In this exercise we work with 11 crystals that contain fluorine, whose band gap on the k-point mesh, maximum atomic spin moment and formation energy were computed at the PBE+U level in VASP. Gaps under 0.1 eV are given as zero.

| crystal | structure | gap on the k-point mesh (eV) | max. spin moment of an atom (μB) | formation energy (eV/atom) |
|---|---|---|---|---|
| NaMnBe3F9 | P-6c2 | 4.95 | 4.70 | −3.372 |
| Ba3CaMn4F16 | Cm | 3.45 | 4.67 | −3.568 |
| Sr2Ni7F18 | P-1 | 5.37 | 1.83 | −2.740 |
| BaMnF5 | P2_12_12_1 | 1.94 | 3.83 | −3.446 |
| Li3Mn2F7 | C2/c | 4.33 | 4.67 | −3.041 |
| BaCa3Mn4F16 | Cm | 3.44 | 4.67 | −3.539 |
| K3MgCo2F9 | P4/mmm | 2.49 | 2.80 | −2.950 |
| Li2CrHgF7 | Ima2 | 1.94 | 2.90 | −2.702 |
| Cs3MnCo2F9 | P6_3/mmc | 3.43 | 4.66 | −2.761 |
| Rb2NaMnF6 | I4/mmm | 1.67 | 3.81 | −3.004 |
| KNaMn2F6 | P2_1/m | 3.87 | 4.66 | −2.998 |

As a rule, though not without exceptions, a higher formation energy goes with a smaller maximum atomic spin moment in this table. Against the tendency, Cs3MnCo2F9 combines a higher formation energy than Rb2NaMnF6 (−2.761 eV/atom against −3.004 eV/atom) with a maximum atomic spin moment that is larger (4.66 μB against 3.81 μB). Reading down the column, Li2CrHgF7 has the highest formation energy, −2.702 eV/atom, and Ba3CaMn4F16 the lowest, −3.568 eV/atom. Both Sr2Ni7F18 and Cs3MnCo2F9 have close values of formation energy (−2.740 eV/atom and −2.761 eV/atom), yet Sr2Ni7F18 has a maximum atomic spin moment of 1.83 μB and Cs3MnCo2F9 one of 4.66 μB. As for making these crystals, the calculations leave the question open. Some of them exist only on paper.